## Band gap, maximum zone-centre phonon frequency without LO shift, mean nearest-neighbour distance and effective electron mass for a set of crystals of space group Fm-3m that contain fluorine

Using GPAW 26.7.0 and PBEsol, we calculated the band gap, maximum zone-centre phonon frequency without LO shift, mean nearest-neighbour distance and effective electron mass of 13 crystals of space group Fm-3m that contain fluorine, and the table that follows lists them for each crystal.

| crystal | band gap (eV) | max. phonon at Γ, no LO shift (cm⁻¹) | mean nearest-neighbour distance (Å) | electron mass (mₑ) |
|---|---|---|---|---|
| Cs2PdF6 | 2.25 | 568.4 | 2.2055 | 3.11 |
| KNa2BiF6 | 3.29 | 486.8 | 2.4703 | 1.45 |
| NaSbF6 | 5.24 | 627.7 | 1.9443 | 0.88 |
| Cs2AgBiF6 | 2.51 | 446.4 | 2.4762 | 0.69 |
| Rb2GeF6 | 6.15 | 599.4 | 2.0906 | 0.66 |
| Cs2GeF6 | 6.24 | 593.0 | 2.1280 | 0.64 |
| Na6Te2ClO8F | 2.95 | 808.0 | 2.0682 | 0.57 |
| Na3InF6 | 4.83 | 547.0 | 2.2554 | 0.57 |
| In2SnF6 | 3.05 | 539.3 | 2.2157 | 0.56 |
| Cs2SiF6 | 7.21 | 711.7 | 2.0402 | 0.50 |
| Rb2NaAlF6 | 6.99 | 561.1 | 2.1061 | 0.49 |
| Cs2NaAlF6 | 6.98 | 530.7 | 2.1485 | 0.45 |
| Cs2InBiF6 | 1.83 | 419.4 | 2.5197 | 0.41 |

Of all the crystals here, Cs2InBiF6 has the largest mean nearest-neighbour distance (2.5197 Å), while NaSbF6 has the smallest (1.9443 Å). On the whole, the mean nearest-neighbour distance falls as the maximum zone-centre phonon frequency without LO shift rises: where the maximum zone-centre phonon frequency without LO shift is higher, the mean nearest-neighbour distance is usually smaller. Contrary to this tendency, Na6Te2ClO8F has a higher maximum zone-centre phonon frequency without LO shift than NaSbF6 (808.0 cm⁻¹ against 627.7 cm⁻¹), while its mean nearest-neighbour distance is larger (2.0682 Å against 1.9443 Å). You will find one more exception when you look at Na3InF6 and Cs2NaAlF6: the maximum zone-centre phonon frequency without LO shift of Na3InF6 is higher, 547.0 cm⁻¹ against 530.7 cm⁻¹, while its mean nearest-neighbour distance is still larger, 2.2554 Å compared with 2.1485 Å.